For 6 crystals of space group Cm that contain nitrogen, the following table gives the shear modulus and entropy at 298 K as calculated with r2SCAN in VASP.

| crystal | shear modulus (GPa) | entropy at 298 K (J/(K·mol of atoms)) |
|---|---|---|
| GaAl3N4 | 127 | 11.36 |
| GaAlN2 | 121 | 12.92 |
| Ga3AlN4 | 116 | 14.48 |
| Ga3InN4 | 92 | 17.85 |
| GaInN2 | 78 | 19.48 |
| GaIn3N4 | 65 | 21.12 |

If you rank the crystals by shear modulus and then by entropy at 298 K, one ranking is the exact reverse of the other. Taking the 3 crystals that contain aluminium on their own, their shear modulus averages 121 GPa. For the remaining crystals the mean is 78 GPa.